# Crystals that contain germanium: density of states near the Fermi level, Fermi velocity and volume per atom

Calculations with LDA, performed in CP2K 2026.2, yield the density of states near the Fermi level, Fermi velocity and volume per atom of the 8 crystals that contain germanium listed below.

| crystal | DOS within 0.2 eV of the Fermi level (states/eV per atom) | mean Fermi velocity (×10⁵ m/s) | volume per atom (Å³) |
|---|---|---|---|
| NiGe (R-3m) | 0.6 | 4.3 | 12.33 |
| LaAlGe (P-6m2) | 0.2 | 4.2 | 22.32 |
| ZnCo2Ge (Heusler) | 0.6 | 2.7 | 11.00 |
| GePbTeC (R3m) | 0.2 | 13.2 | 20.49 |
| InGe (I-4m2) | 0.5 | 10.5 | 21.62 |
| VGe2Sb (R3m) | 0.7 | 2.5 | 18.77 |
| Ge2SnAs (Pmm2) | 0.4 | 9.8 | 20.40 |
| TiVSiGe (Pm) | 0.6 | 3.4 | 13.78 |

With respect to the volume per atom, the extremes are LaAlGe at 22.32 Å³ and ZnCo2Ge at 11.00 Å³. The density of states near the Fermi level and the volume per atom tend to move in opposite directions across the table. Of VGe2Sb and NiGe, it is VGe2Sb that has the higher density of states near the Fermi level (0.7 states/eV per atom, against 0.6 states/eV per atom for NiGe). Its volume per atom, however, is larger: 18.77 Å³ against 12.33 Å³.